For 6 films that contain zinc, the band gap, mean nearest-neighbour distance, ionisation energy and surface energy were calculated with PBEsol, using GPAW 26.7.0, and are given below.

```json
[
  {"crystal": "ZnSiO3(11-20)", "crystal structure": "R3m", "film": "11.0 Å", "band gap (eV)": 2.60, "mean nearest-neighbour distance (Å)": 1.758, "ionisation energy (eV)": 6.84, "surface energy (J/m²)": -0.002},
  {"crystal": "ZnP2(001)", "crystal structure": "P4_32_12", "film": "13.8 Å", "band gap (eV)": 1.41, "mean nearest-neighbour distance (Å)": 2.225, "ionisation energy (eV)": 5.04, "surface energy (J/m²)": 0.612},
  {"crystal": "ZnS(110)", "crystal structure": "zinc blende", "film": "5.7 Å", "band gap (eV)": 2.29, "mean nearest-neighbour distance (Å)": 2.268, "ionisation energy (eV)": 5.99, "surface energy (J/m²)": 0.573},
  {"crystal": "Zn4Te2SeS(11-20)", "crystal structure": "P3m1", "film": "6.1 Å", "band gap (eV)": 2.18, "mean nearest-neighbour distance (Å)": 2.415, "ionisation energy (eV)": 5.63, "surface energy (J/m²)": 0.299},
  {"crystal": "MgZnSe2(10-10)", "crystal structure": "P6_3mc", "film": "10.6 Å", "band gap (eV)": 1.44, "mean nearest-neighbour distance (Å)": 2.429, "ionisation energy (eV)": 6.09, "surface energy (J/m²)": 0.530},
  {"crystal": "Zn2CdTe2Se(11-20)", "crystal structure": "P3m1", "film": "6.4 Å", "band gap (eV)": 1.69, "mean nearest-neighbour distance (Å)": 2.529, "ionisation energy (eV)": 5.41, "surface energy (J/m²)": 0.284}
]
```

In most cases, a larger band gap went with a higher ionisation energy. The tendency did not hold for Zn4Te2SeS(11-20) and MgZnSe2(10-10). Zn4Te2SeS(11-20) had a band gap of 2.18 eV and an ionisation energy of 5.63 eV, while MgZnSe2(10-10) had 1.44 eV and 6.09 eV, so the larger band gap came with the lower ionisation energy. No crystal in the table had a band gap above that of ZnSiO3(11-20), which was 2.60 eV, or below that of ZnP2(001), which was 1.41 eV.